Calculations with PBE+D3(BJ) in SIESTA give the effective electron mass, effective hole mass and mean nearest-neighbour distance of the 9 crystals that contain selenium listed here.

| crystal | structure | electron mass (mₑ) | hole mass (mₑ) | mean nearest-neighbour distance (Å) |
|---|---|---|---|---|
| Al4TeSe2S | P3m1 | 0.652 | 0.313 | 2.486 |
| Sn3Se5S | R3 | 0.259 | 0.573 | 2.698 |
| Ga4Se3S | P3m1 | 0.134 | 0.264 | 2.454 |
| Cd4SeS3 | P3m1 | 0.117 | 0.341 | 2.538 |
| GaInSeS | P-6m2 | 0.115 | 0.362 | 2.531 |
| ZnIn2Se4 | I-42m | 0.100 | 0.223 | 2.545 |
| ZnIn2Se4 | Ama2 | 0.097 | 0.263 | 2.555 |
| Ga3In3Se4S2 | Cm | 0.093 | 0.167 | 2.525 |
| In4Se3S | P-3m1 | 0.071 | 0.114 | 2.650 |

The effective electron mass generally follows the effective hole mass. A larger effective hole mass usually comes with a larger effective electron mass, though not in every case. GaInSeS and Al4TeSe2S go against this tendency. The effective hole mass of GaInSeS is larger (0.362 mₑ against 0.313 mₑ), while its effective electron mass is smaller: 0.115 mₑ against 0.652 mₑ. Of the crystals listed, 5 contain indium. Their mean effective hole mass is 0.226 mₑ, while that of the others is 0.373 mₑ. Among these crystals, the effective hole mass is largest for Sn3Se5S and smallest for In4Se3S, at 0.573 mₑ and 0.114 mₑ respectively.

These calculations say nothing about whether each crystal can be made, and some of the crystals exist only on paper.